For 13 crystals that contain silicon we calculated the minimum direct gaps with PBEsol in GPAW 26.7.0, and the table collects the results. The geometry of each crystal comes from an earlier relaxation with PBE. Unlike the other columns, the mean atomic mass is fixed by the formula alone.

| crystal | structure | minimum direct gap (eV) | mean atomic mass (u) |
|---|---|---|---|
| Si3N4 | P31c | 4.6 | 20.04 |
| TiSiCO6 | P2 | 3.7 | 20.44 |
| YInSi2O7 | C2 | 3.4 | 33.81 |
| HfSiO4 | P2_1/c | 3.0 | 45.10 |
| Mg2SiSnN4 | I-4 | 2.3 | 31.43 |
| Ca2TiSiO6 | P4/mmm | 2.3 | 25.21 |
| SiSnC2 | P6_3mc | 2.1 | 42.70 |
| Si3Sn2C5 | Cm | 1.6 | 38.17 |
| HfSi4C5 | Cm | 1.4 | 35.09 |
| SiGeSn2O8 | Cmmm | 1.0 | 38.84 |
| Si2GeSn3N8 | Pm | 1.0 | 42.64 |
| Si7GeSn2 | Cm | 0.4 | 50.66 |
| SiPbO4 | I4_1md | 0.4 | 49.88 |

Averaged over the 3 crystals that contain germanium, the minimum direct gap is 0.8 eV. Over the remaining crystals it is 2.5 eV. If you sort by minimum direct gap, the mean atomic mass tends to drop as you go along. It is a tendency, not a strict rule. Not every pair fits. For HfSiO4 the minimum direct gap is 3.0 eV and for HfSi4C5 it is 1.4 eV, so HfSiO4 is ahead there. Its mean atomic mass, however, is higher: 45.10 u for HfSiO4, 35.09 u for HfSi4C5.